For 7 films that contain hafnium, the surface energy, density of states near the Fermi level and work function were calculated at the PBEsol level using Quantum ESPRESSO 7.5. The results are collected in the following table.

```
crystal         crystal structure    film  surface energy (J/m²)  DOS within 0.2 eV of the Fermi level (states/eV per atom)  work function (eV)
Zr2HfN3(001)               I4/mmm  13.6 Å                  1.707                                                      0.320               2.210
ZrHfTi2N4(100)             I4/mmm   6.6 Å                  1.504                                                      0.429               2.499
HfTaC2(110)                P4/mmm  11.3 Å                  1.820                                                      0.312               3.519
HfNbC2(11-20)               P-6m2   6.4 Å                  3.659                                                      0.616               3.737
ZrHfN2(100)                  Pmmn   7.9 Å                  2.818                                                      0.532               3.869
Hf4CuAg(100)                 C2/m  17.0 Å                  2.839                                                      1.160               3.965
HfTiSi2(11-20)               R-3m   7.6 Å                  1.945                                                      0.827               4.355
```

As a rule, though not without exception, a crystal with a larger work function also has a higher density of states near the Fermi level. Compare HfTaC2(110) and Zr2HfN3(001): the work function is 3.519 eV for HfTaC2(110) and 2.210 eV for Zr2HfN3(001), so HfTaC2(110) has the larger work function. Its density of states near the Fermi level, however, is lower: 0.312 states/eV per atom against 0.320 states/eV per atom. Reading down the density of states near the Fermi level column, the highest value is that of Hf4CuAg(100), 1.160 states/eV per atom, and the lowest value is that of HfTaC2(110), 0.312 states/eV per atom.